Given below: Young's modulus, density and Debye temperature of 16 crystals that contain niobium. All values were calculated with PET-OMat-S, using UPET. Some of these crystals exist only on paper, and calculations of this kind do not show which of them can be made.

| crystal | structure | Young's modulus (GPa) | density (g/cm³) | elastic Debye temperature (K) |
|---|---|---|---|---|
| HfTa4NbC4 | C2/m | 332 | 13.14 | 442.69 |
| HfNb | P2_1/m | 78 | 11.14 | 196.13 |
| Nb3W | P4/mmm | 59 | 10.88 | 178.85 |
| Ta2Nb2WB5 | R-3m | 391 | 10.87 | 549.09 |
| Ta3Nb3C2N4 | C2 | 398 | 10.53 | 561.21 |
| Hf2TiNbN4 | Pmmm | 339 | 10.42 | 529.21 |
| Ta3Nb3C5N | C2 | 348 | 10.15 | 527.00 |
| TaNb3N4 | C2/c | 449 | 9.83 | 633.39 |
| NbMnBi2 | P-3m1 | 63 | 9.82 | 181.21 |
| NbMo2 | P-3m1 | 220 | 9.54 | 384.95 |
| NbNi6Mo | P2_1/m | 234 | 9.30 | 448.01 |
| NbW2Si5Sn | Cm | 307 | 8.80 | 504.99 |
| NbCrMo | Imma | 135 | 8.52 | 321.52 |
| Nb3CoNi4Si4 | Pm | 223 | 7.25 | 484.28 |
| HfNb2VO8 | Pmmm | 206 | 6.20 | 512.91 |
| Nb2CoNi2Si4 | P3m1 | 138 | 5.95 | 400.12 |

The highest density belongs to HfTa4NbC4, at 13.14 g/cm³. The lowest belongs to Nb2CoNi2Si4, at 5.95 g/cm³. No clear link between Young's modulus and density is visible here. Mean density: 7.33 g/cm³ for the 3 crystals that contain silicon, 10.03 g/cm³ for the rest.